**Calculated effective electron mass and effective hole mass of crystals of space group C2**

Here we look at 19 crystals of space group C2. Their effective electron mass and effective hole mass were calculated in VASP 6.6.1 with r2SCAN, and the table below shows the results. All calculations start from structures that were relaxed with PBE in a previous step. Only the mean atomic mass stands apart here, as it is obtained from the formula and not from the calculations.

| crystal | electron mass (mₑ) | mean atomic mass (u) | hole mass (mₑ) |
|---|---|---|---|
| Al2Ga2As3N | 0.11 | 54.0 | 0.2 |
| Cs2BiSbO4 | 0.91 | 82.6 | 3.4 |
| ScInSi2O7 | 0.53 | 29.8 | 2.4 |
| MgSc6HfO12 | 0.78 | 33.2 | 3.0 |
| CdSi2SnO7 | 0.37 | 36.3 | 1.8 |
| LuScSi2O7 | 2.22 | 35.3 | 3.1 |
| Na2BiSbO4 | 0.43 | 55.1 | 1.0 |
| Sn2CO6 | 0.42 | 38.4 | 3.2 |
| SnSiO4 | 0.63 | 35.1 | 2.0 |
| CdSi2PbO7 | 0.39 | 44.3 | 1.6 |
| ScInGe2O7 | 0.38 | 37.9 | 1.6 |
| Na2AlInSi4O12 | 0.45 | 24.6 | 2.7 |
| BiSbTe3 | 0.33 | 142.7 | 0.4 |
| BiSbSe3 | 0.32 | 113.5 | 0.6 |
| CdGe2SnO7 | 0.25 | 44.4 | 2.4 |
| GaAgSeS | 0.12 | 72.2 | 0.4 |
| LuYSi2O7 | 0.49 | 39.3 | 2.7 |
| HfCdSi2O7 | 0.49 | 41.7 | 2.4 |
| Al4N3F3 | 0.36 | 20.7 | 2.0 |

As a rule, though not without exceptions, the crystals whose effective hole mass is larger are also those whose effective electron mass is larger. Contrary to this tendency, CdGe2SnO7 has a larger effective hole mass than Na2BiSbO4 (2.4 mₑ against 1.0 mₑ), while its effective electron mass is smaller (0.25 mₑ against 0.43 mₑ).

You will find one more exception when you look at Sn2CO6 and SnSiO4: the effective hole mass of Sn2CO6 is larger, 3.2 mₑ against 2.0 mₑ, while its effective electron mass is still smaller, 0.42 mₑ compared with 0.63 mₑ. If we split the table into the 14 crystals that contain oxygen and the remaining ones, the mean effective hole mass is 2.4 mₑ for the first group and 0.7 mₑ for the second.